Crystals of space group P-3m1, calculated Fermi velocity and maximum atomic spin moment

Using GPAW with PBE, we computed the Fermi velocity and maximum atomic spin moment of 9 crystals of space group P-3m1. The table gives the values. Structure relaxation had been done in advance, with PBEsol.

| crystal | mean Fermi velocity (×10⁵ m/s) | max. spin moment of an atom (μB) |
|---|---|---|
| NiCu | 2.7 | 0.5 |
| Ni2Pt | 2.9 | 0.8 |
| NiPd | 2.1 | 0.8 |
| CoCu | 4.6 | 1.6 |
| Co2Cu | 3.8 | 1.6 |
| CrNiTe2 | 3.9 | 2.7 |
| CrPtTe2 | 4.9 | 2.9 |
| MnFeTe2 | 3.3 | 3.3 |
| MnPdTe2 | 5.4 | 3.4 |

- At the top of the range for Fermi velocity was MnPdTe2 with 5.4 ×10⁵ m/s. At the bottom was NiPd with 2.1 ×10⁵ m/s.
- In most cases, the crystals with the larger maximum atomic spin moment also showed the higher Fermi velocity.
- The trend did not hold for MnFeTe2 and CoCu: MnFeTe2 had the larger maximum atomic spin moment (3.3 μB, against 1.6 μB for CoCu), but its Fermi velocity, 3.3 ×10⁵ m/s, was lower than that of CoCu, 4.6 ×10⁵ m/s.